Table of degree of spin polarisation near the Fermi level, net spin moment per atom and density of states near the Fermi level for crystals that contain bismuth

Using FLEUR with WC, the degree of spin polarisation near the Fermi level, net spin moment per atom and density of states near the Fermi level were calculated for 7 crystals that contain bismuth. The table shows the results. Structures were not relaxed with the method used here but earlier, with PBE.

```
crystal     structure  degree of spin polarisation (%)  net moment per atom (μB)  DOS within 0.2 eV of the Fermi level (states/eV per atom)
Mn2NiAuBi2        R3m                             46.6                     1.496                                                       0.25
MnSnBi           Fmmm                             19.9                     1.018                                                       0.62
GaFe6Bi         P-6m2                              2.5                     1.760                                                       0.67
Mn6GaBi         P-6m2                              4.0                     1.308                                                       0.96
InCoAu2Bi        P3m1                             57.3                     0.346                                                       1.01
Eu3BiP          P-6m2                             97.5                     4.197                                                       1.28
ErBi        rock salt                             94.1                     1.296                                                       8.44
```

For these crystals, the density of states near the Fermi level does not follow the net spin moment per atom in any clear way. Mn6GaBi and ErBi have nearly the same net spin moment per atom (1.308 μB and 1.296 μB), but clearly different values of density of states near the Fermi level: 0.96 states/eV per atom and 8.44 states/eV per atom.